Data for films that contain ruthenium: density of states near the Fermi level and work function

Calculations with PBEsol in SIESTA were performed for 9 films that contain ruthenium, and the resulting density of states near the Fermi level and work function are collected in the table below. The structures used here were obtained beforehand by relaxation with PBE.

| crystal | crystal structure | film | DOS within 0.2 eV of the Fermi level (states/eV per atom) | work function (eV) |
|---|---|---|---|---|
| CoNiRu(11-20) | P3m1 | 6.5 Å | 1.54 | 4.324 |
| CoRu(10-10) | P-3m1 | 6.9 Å | 1.34 | 4.649 |
| LuRu2Si2(100) | I4/mmm | 8.3 Å | 0.70 | 4.279 |
| BaRu2As2(101) | I4/mmm | 11.9 Å | 0.67 | 3.938 |
| Hf2NiRu(110) | P4/mmm | 6.8 Å | 0.75 | 3.870 |
| TiNbRu2(110) | P4/mmm | 4.4 Å | 0.88 | 4.096 |
| TaRuN(100) | P4/nmm | 7.6 Å | 0.50 | 4.075 |
| Ru2AsP(010) | Pmc2_1 | 12.9 Å | 0.52 | 3.986 |
| NbAlRu2(110) | P4/mmm | 4.4 Å | 0.98 | 4.436 |

The lowest density of states near the Fermi level is obtained for TaRuN(100), with 0.50 states/eV per atom, and the highest for CoNiRu(11-20), with 1.54 states/eV per atom. For most entries, a higher density of states near the Fermi level is accompanied by a larger work function. Hf2NiRu(110) and TaRuN(100) run against this tendency. Although Hf2NiRu(110) has the higher density of states near the Fermi level (0.75 states/eV per atom, compared with 0.50 states/eV per atom for TaRuN(100)), its work function of 3.870 eV is smaller than the 4.075 eV of TaRuN(100).